This table gives calculated values of the net spin moment per atom and mean nearest-neighbour distance for 6 crystals that contain chlorine. The calculations used PBE as implemented in Quantum ESPRESSO.

```
crystal	net moment per atom (μB)	mean nearest-neighbour distance (Å)
CoH4BrClO2 (Cm)	0.333	1.3895
NiH4BrClO2 (Cm)	0.222	1.4193
Na2V3Cl8 (R-3m)	0.692	2.5482
Na2MnCl4 (Pbam)	0.714	2.6250
K3Co2Cl7 (I4/mmm)	0.490	2.6412
K3Mn2Cl7 (I4/mmm)	0.833	2.6990
```

Among these crystals, the mean nearest-neighbour distance is largest for K3Mn2Cl7 and smallest for CoH4BrClO2, at 2.6990 Å and 1.3895 Å respectively. Crystals with a larger net spin moment per atom tend to have a larger mean nearest-neighbour distance as well. CoH4BrClO2 and NiH4BrClO2 go against this tendency. The net spin moment per atom of CoH4BrClO2 is larger (0.333 μB against 0.222 μB), while its mean nearest-neighbour distance is smaller: 1.3895 Å against 1.4193 Å.